The table lists the formation energy, density and volume per atom of 9 crystals that contain gadolinium, calculated with MACE-MPA-0 in MACE 0.3.16. The column for mean atomic mass is derived from the formula alone.

\begin{tabular}{lrrrrr}
\hline
crystal & structure & formation energy (eV/atom) & density (g/cm³) & mean atomic mass (u) & volume per atom (Å³) \\
\hline
KGdTe2 & R-3m & -1.45 & 5.06 & 112.9 & 37.0 \\
Gd3SbC & Pm-3m & -0.65 & 8.27 & 121.1 & 24.3 \\
Gd3InN & Pm-3m & -0.99 & 8.61 & 120.1 & 23.2 \\
Gd2SbO2 & I4/mmm & -2.77 & 7.62 & 93.7 & 20.4 \\
Gd2O3 & C2/m & -3.60 & 8.16 & 72.5 & 14.8 \\
GdCo5 & P6/mmm & -0.09 & 8.99 & 75.3 & 13.9 \\
Gd3Sc4InO12 & P3m1 & -3.28 & 6.29 & 47.9 & 12.7 \\
GdSc4In3O12 & P3m1 & -2.79 & 5.92 & 43.7 & 12.3 \\
GdAlO3 & cubic perovskite & -3.36 & 7.41 & 46.4 & 10.4 \\
\hline
\end{tabular}

The largest volume per atom belongs to KGdTe2 and the smallest volume per atom to GdAlO3. A larger volume per atom mostly goes with a higher mean atomic mass. KGdTe2 has a larger volume per atom than Gd3SbC, 37.0 Å³ against 24.3 Å³, but a lower mean atomic mass, 112.9 u against 121.1 u. This runs against the trend. The mean volume per atom is 14.1 Å³ for the 5 crystals that contain oxygen and 24.6 Å³ for all others.